**Crystals of the CsCl type: density, degree of spin polarisation near the Fermi level, lattice parameter a and maximum atomic spin moment**

GPAW 26.7.0 calculations with r2SCAN give the density, degree of spin polarisation near the Fermi level, lattice parameter a and maximum atomic spin moment listed here for 7 crystals of the CsCl type.

| crystal | density (g/cm³) | degree of spin polarisation (%) | a (Å) | max. spin moment of an atom (μB) |
|---|---|---|---|---|
| FePt | 14.564 | 74 | 3.0585 | 3.251 |
| CoPd | 9.977 | 76 | 3.0192 | 2.140 |
| MnRu | 9.574 | 64 | 3.0022 | 3.378 |
| GaCo | 9.212 | 45 | 2.8518 | 0.469 |
| ZnCo | 8.789 | 74 | 2.8638 | 1.306 |
| ZrCo | 7.541 | 57 | 3.2096 | 1.471 |
| AlCo | 6.303 | 58 | 2.8287 | 0.158 |

FePt has the highest density in the table, 14.564 g/cm³, and AlCo the lowest, 6.303 g/cm³. A higher density is mostly found in crystals whose maximum atomic spin moment is larger. Compare ZrCo and GaCo: the maximum atomic spin moment is larger for ZrCo (1.471 μB, against 0.469 μB), but the density is lower (7.541 g/cm³, against 9.212 g/cm³).